Crystals of three elements: calculated formation energy, minimum direct gap and density

The formation energy, minimum direct gap and density of 8 crystals of three elements were calculated with HSE06 in the unnamed code, and the results are collected in the following table.

| crystal | structure | formation energy (eV/atom) | minimum direct gap (eV) | density (g/cm³) |
|---|---|---|---|---|
| Ga3AsN2 | Cmc2_1 | -0.341 | 2.3 | 6.009 |
| InAgS2 | I-42d | -0.565 | 1.5 | 4.797 |
| GePb3O4 | I4mm | -1.039 | 2.7 | 7.913 |
| Ba2Sn3O8 | C2/m | -2.106 | 4.4 | 6.011 |
| ZnSiO3 | R-3 | -2.264 | 6.2 | 5.236 |
| Ba2SrS3 | Immm | -2.308 | 3.4 | 4.079 |
| ScAuO2 | P6_3/mmc | -2.334 | 3.0 | 8.227 |
| CuScO2 | R-3m | -2.550 | 3.7 | 4.563 |

The density ranges from 4.079 g/cm³ for Ba2SrS3 up to 8.227 g/cm³ for ScAuO2. Sorting the crystals by density leaves the formation energy scattered, so within this table the two are not clearly related. The crystals Ga3AsN2 and Ba2Sn3O8 have nearly the same density, 6.009 g/cm³ and 6.011 g/cm³, yet their formation energy differs clearly: -0.341 eV/atom against -2.106 eV/atom.